For 7 crystals of the CdI2 type, lattice parameter a and density were calculated with PET-OMAD-S, using UPET 0.3.1. The results are collected below. Mean atomic masses are taken from the formulas, not from the calculations.

| crystal | mean atomic mass (u) | a (Å) | density (g/cm³) |
|---|---|---|---|
| Li2F | 11.0 | 2.84 | 1.57 |
| Ag2H | 72.2 | 2.93 | 9.98 |
| Ti2C | 35.9 | 3.04 | 4.58 |
| CaGe2 | 61.8 | 4.00 | 4.57 |
| SrGe2 | 77.6 | 4.10 | 5.23 |
| BaGe2 | 94.2 | 4.20 | 5.81 |
| SnTe2 | 124.6 | 4.26 | 6.93 |

The lattice parameter a ranges from 2.84 Å for Li2F to 4.26 Å for SnTe2. Crystals with larger lattice parameters a mostly have higher mean atomic masses as well.

Ti2C and Ag2H go against this. Ti2C has the larger lattice parameter a (3.04 Å against 2.93 Å), yet its mean atomic mass, 35.9 u, is lower than that of Ag2H, 72.2 u. The mean lattice parameter a is 4.10 Å among the 3 crystals that contain germanium and 3.27 Å among the others. The values CaGe2 4.00 Å, SrGe2 4.10 Å, BaGe2 4.20 Å show the lattice parameter a rising at each step down the group.